Values: densities of states near the Fermi level of 9 crystals that contain indium, obtained from LDA calculations run in CP2K. Each structure was first relaxed with rev-vdW-DF2. No calculation is needed for the mean atomic mass: the formula gives it.

| crystal | structure | DOS within 0.2 eV of the Fermi level (states/eV per atom) | mean atomic mass (u) |
|---|---|---|---|
| InB3N4 | P-6m2 | 0.08 | 25 |
| AlInB2N4 | P3m1 | 0.06 | 27 |
| Al2InBN4 | P3m1 | 0.14 | 29 |
| InB3P2N2 | P3m1 | 0.22 | 30 |
| InAgB2C2 | P-3m1 | 0.18 | 45 |
| MnInPCl | R3m | 0.61 | 59 |
| VInGeC | R3m | 0.33 | 63 |
| GaInSbN | R3m | 0.22 | 80 |
| GaInGe2Te5 | P3m1 | 0.35 | 108 |

Broadly, density of states near the Fermi level and mean atomic mass rise together, so a higher density of states near the Fermi level usually means a higher mean atomic mass. The trend fails for MnInPCl against GaInSbN. With the higher density of states near the Fermi level (0.61 states/eV per atom against 0.22 states/eV per atom), MnInPCl has the lower mean atomic mass (59 u against 80 u).